Computed gap between filled and empty levels, defect formation energy and maximum atomic spin moment for point defects in crystals that contain selenium

PBEsol calculations performed in SIESTA provide the gap between filled and empty levels, defect formation energy and maximum atomic spin moment of the 7 point defects in crystals that contain selenium collected here.

| crystal | crystal structure | defect | gap between filled and empty levels (eV) | defect formation energy (eV) | max. spin moment of an atom (μB) |
|---|---|---|---|---|---|
| Cd3TeSe2 | P3m1 | Cd vacancy (site 4 of 6), cell of 35 atoms | 0.000 | 2.58 | 0.0 |
| La2SeO2 | P-3m1 | La vacancy, cell of 29 atoms | 0.000 | 11.45 | 0.2 |
| Ga2SeS | – | Ga-on-Se antisite, sheet, cell of 32 atoms | 0.000 | 3.30 | 0.3 |
| GaSe | – | Ga-on-Se antisite, sheet, cell of 36 atoms | 0.000 | 2.03 | 0.3 |
| SrSe | I4/mmm | H interstitial, +3% biaxial strain in the (001) plane, cell of 33 atoms | 0.540 | 1.53 | 0.4 |
| MoSeS | – | Mo-on-Se antisite, sheet, cell of 36 atoms | 0.223 | 5.00 | 1.8 |
| Mn2SeS | R-3m | S-on-Se antisite, cell of 28 atoms | 0.554 | -0.64 | 4.1 |

Maximum atomic spin moment and gap between filled and empty levels are positively correlated in this set: crystals whose maximum atomic spin moment is larger mostly have a larger gap between filled and empty levels. Compared with the H interstitial in SrSe, the Mo-on-Se antisite in MoSeS combines a larger maximum atomic spin moment (1.8 μB versus 0.4 μB) with a smaller gap between filled and empty levels (0.223 eV versus 0.540 eV), contrary to the tendency stated above. Separating the 3 crystals that contain sulfur from the others gives mean maximum atomic spin moments of 2.1 μB and 0.2 μB, respectively. The pure elements serve as the reference for the exchanged atoms, and all defects are neutral.